Calculated band gap, density and volume per atom of crystals of space group P-4m2

The table below lists the band gap, density and volume per atom of 11 crystals of space group P-4m2, as I calculated them with PBEsol in ABINIT. The mean atomic mass in the table is not a calculated result. It follows from the formula.

| crystal | mean atomic mass (u) | band gap (eV) | density (g/cm³) | volume per atom (Å³) |
|---|---|---|---|---|
| GaInAs2 | 83.60 | 0.00 | 5.47 | 25.38 |
| Ga2PN | 46.11 | 0.00 | 4.97 | 15.39 |
| GaIn3N4 | 58.78 | 0.00 | 6.78 | 14.39 |
| GaIn3As4 | 89.23 | 0.00 | 5.53 | 26.81 |
| GaIn3P4 | 67.26 | 0.69 | 4.65 | 24.02 |
| Al4Sb3P | 63.02 | 0.74 | 3.91 | 26.77 |
| AlIn3P4 | 61.92 | 1.06 | 4.27 | 24.05 |
| Zr3TiO8 | 37.46 | 2.34 | 5.80 | 10.73 |
| YTaO4 | 55.64 | 2.40 | 8.25 | 11.20 |
| ZrTiO4 | 33.85 | 2.41 | 5.42 | 10.37 |
| Li4Ti2SiGeO10 | 21.34 | 3.52 | 3.42 | 10.37 |

As a rule, the mean atomic mass falls as the band gap rises in this table, though not in every case. I note Al4Sb3P and Ga2PN as one departure from the rule. The band gap of Al4Sb3P (0.74 eV) is larger than that of Ga2PN (0.00 eV), and still its mean atomic mass, 63.02 u, is higher than 46.11 u.